### Point defects in crystals that contain nitrogen: calculated density of states near the Fermi level, distance to the site's neighbours and change in volume per atom

The table below lists the density of states near the Fermi level, distance to the site's neighbours and change in volume per atom of 17 point defects in crystals that contain nitrogen, as calculated with PBE in Quantum ESPRESSO 7.5.

| crystal | crystal structure | defect | DOS within 0.4 eV of the Fermi level (states/eV per atom) | mean distance to neighbours (Å) | change in volume (%) |
|---|---|---|---|---|---|
| Cs3Y3N2 | P-62m | O-doped, cell of 24 atoms | 1.0 | 2.2942 | -1.715 |
| ScN | rock salt | W-doped, cell of 32 atoms | 0.2 | 2.1516 | -1.625 |
| ZrTiN2 | C2/m | 12.5% Nb | 0.4 | 2.2315 | -0.864 |
| HfTi2MoN4 | P3m1 | Nb-doped, cell of 32 atoms | 0.5 | 2.2374 | -0.598 |
| Zr3MoN4 | P-6m2 | Hf-doped, cell of 32 atoms | 0.5 | 2.2515 | -0.180 |
| AlIn3P2N2 | Cmm2 | 16.7% Hg | 0.2 | 2.4572 | -0.091 |
| Hf2CN | P4/mmm | O-doped, cell of 32 atoms | 0.2 | 2.3720 | 0.132 |
| Zr2HfTiN4 | Cmmm | 6.25% C | 0.4 | 2.2344 | 0.415 |
| ZrN | I4/mmm | 12.5% C, −0.75% biaxial strain in the (001) plane | 0.3 | 2.2745 | 0.496 |
| TaMoN2 | P-3m1 | 25% C | 0.3 | 2.2111 | 1.451 |
| Ta6CN2 | P-31m | F-doped, cell of 27 atoms | 0.4 | 2.3060 | 1.522 |
| NbN | NiAs type | 5.56% P | 0.3 | 2.3550 | 2.810 |
| Zr4C3N | R-3m | S-doped, cell of 32 atoms | 0.2 | 2.5102 | 2.813 |
| Hf3TiN4 | I4/mmm | P-doped, cell of 32 atoms | 0.4 | 2.4228 | 3.439 |
| Zr3Ti4NbN8 | Pm | 6.25% S | 0.4 | 2.4549 | 3.465 |
| HfTiBN | R3m | 25% Se | 0.4 | 2.4869 | 6.597 |
| Zr4HfN5 | R-3m | 25% Sn | 0.2 | 3.1098 | 16.351 |

As a rule, though not without exceptions, the crystals with the larger change in volume per atom are also those with the larger distance to the site's neighbours. This does not hold for TaMoN2 with 25% C and O-doped Cs3Y3N2. The change in volume per atom is 1.451 % for TaMoN2 with 25% C and -1.715 % for O-doped Cs3Y3N2, whereas the distance to the site's neighbours is 2.2111 Å for TaMoN2 with 25% C and 2.2942 Å for O-doped Cs3Y3N2, so that the distance to the site's neighbours of TaMoN2 with 25% C is smaller. At 3.1098 Å, the distance to the site's neighbours of Zr4HfN5 with 25% Sn is the largest in this set. That of W-doped ScN, at 2.1516 Å, is the smallest.